### Crystals that contain tellurium: calculated shear modulus, elastic constant C33, Poisson's ratio and density

For 14 crystals that contain tellurium, the shear modulus, elastic constant C33, Poisson's ratio and density were calculated with PBEsol using GPAW 26.7.0, and the results are collected in the table below.

```
crystal            shear modulus (GPa)  C33 (GPa)  Poisson's ratio  density (g/cm³)
ZrSiTe (P4/nmm)                   58.6         67           0.2046             6.63
Ca2MgTe3 (P-3m1)                  25.8         73           0.2526             4.60
Zn3Te2Se (P3m1)                   25.4        100           0.2946             5.66
HfTeF2 (P4/mmm)                   40.8        263           0.2991             6.11
Zn3Te2S (I-4m2)                   26.5         78           0.3020             5.41
Zn2TeSe (P3m1)                    25.4        111           0.3051             5.59
ZnCdTe2 (R3m)                     18.3         83           0.3227             5.85
BaTeO4 (I4_1/a)                   25.0         80           0.3227             5.44
CdPb2Te2S (P-3m1)                 21.4         71           0.3248             7.95
ZnCd2Te3 (P3m1)                   16.7         78           0.3324             5.86
GaAuTe2 (I-42d)                   20.6         71           0.3362             7.33
HgCdTe2 (P-4m2)                   14.2         53           0.3485             6.89
Hg4TeSe2S (P-42m)                 13.3         60           0.3786             7.89
Hg4TeS3 (P3m1)                    13.6         85           0.3826             7.70
```

The Poisson's ratio and the shear modulus broadly move in opposite directions: crystals with a higher Poisson's ratio mostly show a lower shear modulus. The tendency does not hold for HfTeF2 and Ca2MgTe3. The Poisson's ratio is 0.2991 for HfTeF2 and 0.2526 for Ca2MgTe3, while the shear modulus is 40.8 GPa and 25.8 GPa respectively, so the shear modulus of HfTeF2 is higher. A second departure from the trend is found for Zn3Te2S and Zn3Te2Se. Although the Poisson's ratio of Zn3Te2S is higher (0.3020 compared with 0.2946), its shear modulus is higher, at 26.5 GPa against 25.4 GPa for Zn3Te2Se. The shear modulus ranges from 13.3 GPa for Hg4TeSe2S to 58.6 GPa for ZrSiTe.